# Calculated density and mean nearest-neighbour distance for crystals that contain tellurium

For 11 crystals that contain tellurium I calculated the density and mean nearest-neighbour distance with SevenNet-l3i5+D3(BJ), using SevenNet 0.13.0, and collected the results in the table below. The mean atomic mass isn't a calculated result. It follows directly from the chemical formula.

```
crystal             mean atomic mass (u)  density (g/cm³)  mean nearest-neighbour distance (Å)
ZnTe (P6_3mc)                      96.49             5.65                                2.639
BiSb3Te2Se4 (Pm)                  114.53             6.74                                2.860
Sb2Te2Se (C2/m)                   115.54             6.46                                2.933
Mg4TeSe3 (Cm)                      57.72             3.49                                2.587
Mg2Zn6TeSeS6 (Cm)                  52.49             4.03                                2.383
BeTe (zinc blende)                 68.31             5.22                                2.417
Sb2TeSe2 (R3m)                    105.81             6.35                                2.909
Zn3Cd2Te5 (R3m)                   105.90             5.71                                2.688
BaSrTe2O6 (Pm)                     57.61             5.46                                2.055
GaSbTeSe2 (R3m)                    95.41             6.38                                2.764
NaMn2InTe4 (I-42m)                 94.76             4.70                                2.762
```

- The density ranges from 3.49 g/cm³ for Mg4TeSe3 up to 6.74 g/cm³ for BiSb3Te2Se4.
- Density and mean atomic mass broadly move in the same direction in this set: a higher density tends to come with a higher mean atomic mass.
- For BaSrTe2O6 and NaMn2InTe4, the density is 5.46 g/cm³ and 4.70 g/cm³, and the mean atomic mass is 57.61 u and 94.76 u. Here the crystal with the higher density has the lower mean atomic mass, against the tendency.
- Compared with BaSrTe2O6, the crystal NaMn2InTe4 has heavier atoms but also more volume per atom, 33.456 Å³ against 17.510 Å³. Since density is mean atomic mass over volume per atom, the larger volume makes NaMn2InTe4 the less dense one.
- A further case is GaSbTeSe2 against Zn3Cd2Te5. With 6.38 g/cm³ against 5.71 g/cm³, GaSbTeSe2 has the higher density, but its mean atomic mass is lower: 95.41 u against 105.90 u.
- Why is Zn3Cd2Te5 less dense than GaSbTeSe2 when its atoms are heavier? Each atom takes up more space, 30.803 Å³ against 24.846 Å³, and that more than makes up for the extra mass.
- If you take the 4 entries that contain antimony, their density averages 6.48 g/cm³. For the others the average is 4.89 g/cm³.

Bear in mind that some of these crystals exist only on paper, and calculations of this kind cannot tell whether all of them can be made.